Below are 8 films with (11-20) faces that contain arsenic with their electron affinity, ionisation energy and band gap. All values were calculated with HSE06 using VASP. These calculations start from structures that were relaxed with r2SCAN beforehand.

| crystal | crystal structure | film | electron affinity (eV) | ionisation energy (eV) | band gap (eV) |
|---|---|---|---|---|---|
| Al3SbAs2(11-20) | P3m1 | 6.2 Å | 4.784 | 5.580 | 0.796 |
| B3AsP2(11-20) | P3m1 | 9.8 Å | 4.713 | 5.904 | 1.191 |
| AlGa2SbAs2(11-20) | P3m1 | 6.2 Å | 4.615 | 5.430 | 0.814 |
| B5SbAs4(11-20) | R3m | 6.9 Å | 4.456 | 5.579 | 1.123 |
| Al3BiSbAs(11-20) | P3m1 | 8.6 Å | 3.820 | 5.135 | 1.315 |
| Ga3In2SbAs4(11-20) | R3m | 8.4 Å | 3.617 | 5.240 | 1.623 |
| Ga2BAs3(11-20) | P3m1 | 3.9 Å | 3.488 | 5.888 | 2.400 |
| Al4GaSb2As3(11-20) | R3m | 4.2 Å | 3.464 | 5.841 | 2.377 |

The largest band gap in the table belongs to Ga2BAs3(11-20), at 2.400 eV, and the smallest band gap belongs to Al3SbAs2(11-20), at 0.796 eV. The electron affinity and the band gap mostly move in opposite directions, so a larger electron affinity usually means a smaller band gap. B3AsP2(11-20) doesn't follow this tendency: its electron affinity is larger than that of AlGa2SbAs2(11-20) (4.713 eV against 4.615 eV), yet its band gap is larger (1.191 eV against 0.814 eV). The 4 crystals that contain gallium have a mean band gap of 1.803 eV, the others one of 1.106 eV.